## Computed lattice parameter a, band gap and density of crystals with the half-Heusler structure that contain silicon

Below are 6 crystals with the half-Heusler structure that contain silicon. Their lattice parameter a, band gap and density come from rVV10 calculations carried out in Quantum ESPRESSO 7.5.

<table>
<tr><th>crystal</th><th>a (Å)</th><th>band gap (eV)</th><th>density (g/cm³)</th></tr>
<tr><td>ZrPtSi</td><td>6.17</td><td>1.3</td><td>8.886</td></tr>
<tr><td>LiAlSi</td><td>5.96</td><td>0.3</td><td>1.944</td></tr>
<tr><td>TiPtSi</td><td>5.93</td><td>0.9</td><td>8.616</td></tr>
<tr><td>HfPtSi</td><td>6.15</td><td>1.2</td><td>11.462</td></tr>
<tr><td>LiInSi</td><td>6.31</td><td>0.3</td><td>3.965</td></tr>
<tr><td>LiGaSi</td><td>5.93</td><td>0.3</td><td>3.329</td></tr>
</table>

- The density and the band gap tend to rise together: a higher density usually means a larger band gap.
- HfPtSi and ZrPtSi go against this tendency: HfPtSi has the higher density (11.462 g/cm³ against 8.886 g/cm³), yet its band gap, 1.2 eV, is smaller than that of ZrPtSi, 1.3 eV.
- Averaged over the 3 crystals that contain lithium, the density is 3.079 g/cm³. For the remaining crystals the mean is 9.655 g/cm³.
- One element descends its group in the series LiAlSi 1.944 g/cm³, LiGaSi 3.329 g/cm³, LiInSi 3.965 g/cm³, and the density becomes larger at each step.
- Among these crystals, LiAlSi has the lowest density, 1.944 g/cm³, while that of HfPtSi is highest, 11.462 g/cm³.